For 13 crystals that contain indium, we calculate the band gaps with PBEsol, running the calculations in ABINIT, and collect the results in the table below. The mean atomic mass does not come from the calculations. It follows directly from the chemical formula. PBEsol tends to give band gaps that are smaller than the measured values. Calculations like these say nothing about whether each crystal can be made, and some of the crystals are purely theoretical.

\begin{tabular}{lrr}
\hline
crystal & mean atomic mass (u) & band gap (eV) \\
\hline
In4Sb3As (P3m1) & 112.44 & 0.000 \\
In2SbAs (P-4m2) & 106.58 & 0.000 \\
In2SbP (P3m1) & 95.59 & 0.000 \\
GaIn4P5 (Imm2) & 68.39 & 0.671 \\
GaInP2 (I-42d) & 61.62 & 1.097 \\
AlGa6InAs4P4 (P1) & 61.48 & 0.957 \\
Ga2InP3 (I-4m2) & 57.86 & 1.140 \\
In2O3 (Ia-3) & 55.53 & 1.052 \\
LiInW2O8 (C2/c) & 51.45 & 3.106 \\
YGa2InN4 (R3m) & 49.90 & 0.933 \\
Ga3InN4 (Pmn2\_1) & 47.50 & 1.037 \\
ScInCu2O4 (C2/m) & 43.86 & 1.130 \\
Al7InN8 (Cmmm) & 25.98 & 3.631 \\
\hline
\end{tabular}

The table shows an opposing tendency: a higher mean atomic mass usually goes with a smaller band gap. The trend does not hold for GaInP2 and YGa2InN4. The mean atomic mass of GaInP2 (61.62 u) exceeds that of YGa2InN4 (49.90 u), while the band gap of GaInP2 (1.097 eV) is larger than the 0.933 eV of YGa2InN4. On average, the band gap comes to 0.000 eV for the 3 crystals that contain antimony and to 1.475 eV for the rest.